Here are calculated band gaps for 8 crystals of 5 elements. The calculations were done with WC in GPAW. All structures come from an earlier relaxation with LDA. Mean atomic masses are not from the calculations but from the formulas.

| crystal | structure | band gap (eV) | mean atomic mass (u) |
|---|---|---|---|
| CdHg3Pb2Se3S3 | P31m | 0.00 | 121.81 |
| Zn2Hg2Te2SeS | Pmm2 | 0.00 | 112.27 |
| Cd2Hg2Te2SeS | Pmm2 | 0.00 | 124.03 |
| Cd2Hg3PbSe3S3 | P31m | 0.35 | 113.91 |
| Li2SnBiAsS6 | P3 | 0.40 | 55.35 |
| Tl2SnBiAsS6 | P3 | 0.69 | 91.25 |
| NaLiTaVO6 | R3 | 2.20 | 35.78 |
| BaCaHfTiO6 | I-4 | 2.83 | 49.98 |

Sorting by mean atomic mass puts the crystals roughly, but not exactly, in order of falling band gap. Cd2Hg3PbSe3S3 does not fit the trend. Compared with Zn2Hg2Te2SeS, its mean atomic mass is higher (113.91 u against 112.27 u), while its band gap is larger (0.35 eV against 0.00 eV). Of the entries, 4 contain selenium. Their mean band gap is 0.09 eV, while the other crystals come to 1.53 eV.

Not every crystal here is known to be makeable. Calculations like these don't answer that question, and some of the crystals exist only on paper.